## Table of band gap, electron affinity and ionisation energy for films with (001) faces that contain silicon

Calculations with LDA in VASP 6.6.1 supplied the band gap, electron affinity and ionisation energy of the 8 films with (001) faces that contain silicon shown in the table. The geometries used here come from an earlier relaxation with PBEsol.

| crystal | crystal structure | film | band gap (eV) | electron affinity (eV) | ionisation energy (eV) |
|---|---|---|---|---|---|
| CaMgSi(001) | Pnma | 4.1 Å | 0.43 | 2.420 | 2.85 |
| ZrSiO4(001) | I4_1/a | 10.5 Å | 4.10 | 3.640 | 7.74 |
| Si(001) | diamond | 4.1 Å, H-capped | 2.05 | 3.652 | 5.70 |
| Si3Ge2(001) | C2/m | 16.0 Å, H-capped | 0.86 | 3.975 | 4.84 |
| SiGe(001) | Pmma | 22.2 Å, H-capped | 0.58 | 4.040 | 4.62 |
| SiO2(001) | P4_12_12 | 5.3 Å | 3.30 | 4.654 | 7.95 |
| Si3GeO8(001) | Immm | 9.1 Å | 2.14 | 5.654 | 7.79 |
| SiGeO4(001) | P-42_1m | 16.7 Å | 0.88 | 5.806 | 6.69 |

A larger band gap tends to go with a higher ionisation energy, although not in every case. Take ZrSiO4(001) and SiO2(001). The band gap of ZrSiO4(001) is larger, 4.10 eV against 3.30 eV, but its ionisation energy, 7.74 eV, is lower than that of SiO2(001), 7.95 eV. A mean band gap of 2.60 eV applies to the 4 crystals that contain oxygen, while the rest average 0.98 eV.